## Calculated defect formation energy and outward shift of the neighbours of scandium vacancies

The table lists 14 scandium vacancies with their defect formation energy and outward shift of the neighbours. All values were calculated with PBEsol in VASP.

\begin{tabular}{lrrrr}
\hline
crystal & crystal structure & defect & defect formation energy (eV) & mean outward shift of neighbours (Å) \\
\hline
ScGaIn2N4 & P3m1 & Sc vacancy, cell of 31 atoms & 9.93 & 0.2 \\
YSc5N6 & P-3m1 & Sc vacancy (site 2 of 3), cell of 35 atoms & 9.86 & 0.2 \\
Sc2Ni2SnTe & R3m & Sc vacancy (site 1 of 2), cell of 23 atoms & 3.29 & 0.0 \\
Y2Sc2AlN5 & R3m & Sc vacancy (site 1 of 2), cell of 29 atoms & 9.93 & 0.2 \\
ScAuGe & P6\_3mc & Sc vacancy, cell of 35 atoms & 2.61 & 0.0 \\
ScNi2 & cubic Laves & Sc vacancy, cell of 23 atoms & 0.49 & -0.1 \\
Sc3C2F & P-3m1 & Sc vacancy (6-fold site), cell of 23 atoms & 8.86 & 0.1 \\
YSc4N5 & R-3m & Sc vacancy (site 2 of 2), cell of 29 atoms & 9.86 & 0.2 \\
YSc2Al2N5 & R3m & Sc vacancy (site 2 of 2), cell of 39 atoms & 9.44 & 0.1 \\
ScGaO3 & R3c & Sc vacancy, cell of 39 atoms & 13.53 & 0.2 \\
Sc3In2N5 & R-3m & Sc vacancy (site 1 of 2), cell of 29 atoms & 9.14 & 0.1 \\
ScAl3O6 & P-3m1 & Sc vacancy, cell of 39 atoms & 13.58 & 0.2 \\
ScInO3 & R3m & Sc vacancy, cell of 34 atoms & 13.33 & 0.1 \\
YSc2In2N5 & Cm & Sc vacancy (site 2 of 2), cell of 29 atoms & 9.28 & 0.2 \\
\hline
\end{tabular}

The Sc vacancy in ScAl3O6 has the highest defect formation energy in the table, 13.58 eV. The Sc vacancy in ScNi2 has the lowest, 0.49 eV. In most cases, a crystal with a larger outward shift of the neighbours also has a higher defect formation energy. This is a tendency, not a law. Compare the Sc vacancy in YSc2In2N5 and the Sc vacancy in ScInO3: outward shift of the neighbours 0.2 Å and 0.1 Å, defect formation energy 9.28 eV and 13.33 eV. Here the crystal with the larger outward shift of the neighbours has the lower defect formation energy, against the trend. The mean defect formation energy is 13.48 eV for the 3 crystals that contain oxygen, and 7.52 eV for the rest.